# Mean nearest-neighbour distance and density of crystals of space group R32 that contain oxygen

The mean nearest-neighbour distance and density below are computed values. We got them with PET-OMAD-S in UPET 0.3.1, for 15 crystals of space group R32 that contain oxygen. The mean atomic mass is here for reference. It's fixed by the formula, not computed.

\begin{tabular}{lrrr}
\hline
crystal & mean atomic mass (u) & mean nearest-neighbour distance (Å) & density (g/cm³) \\
\hline
LaAl2BiO6 & 49.8 & 2.0123 & 7.61 \\
BaZrAl2O6 & 37.9 & 1.9931 & 5.82 \\
LaLuAl2O6 & 46.4 & 1.9864 & 7.29 \\
BaHfAl2O6 & 46.6 & 1.9904 & 7.19 \\
ScAlO3 & 24.0 & 1.9559 & 3.97 \\
KLiBi2O6 & 56.0 & 2.1533 & 6.85 \\
AlGaO3 & 28.9 & 1.8976 & 5.26 \\
Sc2ZrPbO6 & 48.4 & 2.0467 & 6.36 \\
Sc2PbB2O7 & 35.9 & 1.6040 & 3.59 \\
CaHfAl2O6 & 36.9 & 1.9296 & 6.27 \\
ZnSnO3 & 46.4 & 2.0295 & 6.76 \\
SnO2 & 50.2 & 1.9431 & 3.23 \\
LaAl2BO6 & 30.0 & 1.7030 & 4.88 \\
HfAl2PbO6 & 53.6 & 1.9696 & 8.55 \\
LaSc2BO6 & 33.6 & 1.7870 & 4.64 \\
\hline
\end{tabular}

Now compare the mean atomic mass with the mean nearest-neighbour distance. A higher mean atomic mass mostly comes with a larger mean nearest-neighbour distance. But look at SnO2 and BaZrAl2O6. SnO2 has the higher mean atomic mass, 50.2 u against 37.9 u. Yet its mean nearest-neighbour distance is smaller: 1.9431 Å against 1.9931 Å.